### A survey of crystals of space group Cm that contain sulfur by calculated band gap and formation energy

For 10 crystals of space group Cm that contain sulfur, the band gap and formation energy listed here were calculated with r2SCAN, using GPAW.

| crystal | band gap (eV) | formation energy (eV/atom) |
|---|---|---|
| Ge2As2Te4S | 0.0 | 0.0081 |
| GeBi2Te2S2 | 0.4 | −0.1602 |
| SnPb2Te2S | 0.6 | −0.4398 |
| TiSn3Te3SeS4 | 0.0 | −0.5330 |
| TiSn3TeSe3S4 | 0.0 | −0.6203 |
| Cd5PbS6 | 1.4 | −0.7384 |
| Na4Se5S | 0.9 | −0.7724 |
| Mg3CdS4 | 3.2 | −1.4619 |
| Cs2Y2Hg2Se3S3 | 2.1 | −1.5050 |
| Hf2Sn2S5O3 | 0.8 | −1.5690 |

In general, a larger band gap goes with a lower formation energy, though not in every case. For GeBi2Te2S2, the band gap of 0.4 eV exceeds the 0.0 eV of TiSn3Te3SeS4, yet its formation energy is higher, −0.1602 eV/atom against −0.5330 eV/atom, contrary to the trend.

SnPb2Te2S and TiSn3TeSe3S4 likewise run against the tendency, since SnPb2Te2S combines a larger band gap (0.6 eV versus 0.0 eV for TiSn3TeSe3S4) with a formation energy of −0.4398 eV/atom, which is higher than the −0.6203 eV/atom found for TiSn3TeSe3S4. For the 5 crystals that contain tellurium, the band gap averages 0.2 eV, whereas the other crystals average 1.7 eV.